My calculations with PBEsol in VASP 6.6.1 gave the elastic constant C12, Grüneisen parameter and formation energy of the 8 crystals of space group P6/mmm that contain boron shown in the table.

```
crystal  C12 (GPa)  Grüneisen parameter at 300 K  formation energy (eV/atom)
Hf3TaB8         85                         1.495                       −1.01
Hf3TiB8         65                         1.357                       −1.09
YZr3B8          47                         1.327                       −0.96
HfTa3B8        128                         1.823                       −0.81
Y3ScB8          47                         1.228                       −0.67
ScHf3B8         56                         1.333                       −1.06
Y3ZrB8          48                         1.265                       −0.73
Sc3HfB8         53                         1.268                       −0.95
```

In general I found that a larger Grüneisen parameter goes together with a higher elastic constant C12, but not in every case. For YZr3B8 and Y3ZrB8, the relation is reversed. The Grüneisen parameter of YZr3B8 is larger (1.327 against 1.265), but its elastic constant C12 is lower (47 GPa against 48 GPa). I split the table into the 3 crystals that contain yttrium and the rest. The first group has a mean Grüneisen parameter of 1.273, the second one of 1.455.